## Data brief: work function and density of states near the Fermi level of films with (100) faces

Using Quantum ESPRESSO, PBEsol calculations were carried out for 10 films with (100) faces. The table holds their calculated work function and density of states near the Fermi level.

| crystal | crystal structure | film | work function (eV) | DOS within 0.2 eV of the Fermi level (states/eV per atom) |
|---|---|---|---|---|
| Hf5TiC6(100) | C2/m | 9.7 Å | 3.5 | 0.304 |
| LaSn2(100) | Cmmm | 9.1 Å | 3.5 | 0.352 |
| CaCO(100) | I4mm | 7.2 Å | 2.8 | 0.396 |
| Ga5Bi2Sb3(100) | – | 14 Å, Bi at the surface | 4.2 | 0.445 |
| KNi2Sb2P2(100) | Immm | 15.7 Å | 3.9 | 0.466 |
| Nb4V2C3N3(100) | C2/m | 13.7 Å | 4.0 | 0.510 |
| TiWSi2(100) | Imm2 | 7.7 Å | 4.0 | 0.550 |
| Ti4CN(100) | I-4m2 | 6.2 Å | 3.6 | 0.738 |
| YCo2Ge2(100) | I4/mmm | 5.9 Å | 4.2 | 0.896 |
| V2CoRhGe2(100) | Pmn2_1 | 7.4 Å | 4.7 | 0.979 |

Where the density of states near the Fermi level was higher, the work function was usually larger too. An exception appeared between Ti4CN(100) and Ga5Bi2Sb3(100). The density of states near the Fermi level was 0.738 states/eV per atom for Ti4CN(100) and 0.445 states/eV per atom for Ga5Bi2Sb3(100), but the work function was 3.6 eV and 4.2 eV, so the work function of Ti4CN(100) was smaller. The highest density of states near the Fermi level in the table belonged to V2CoRhGe2(100) (0.979 states/eV per atom), the lowest to Hf5TiC6(100) (0.304 states/eV per atom).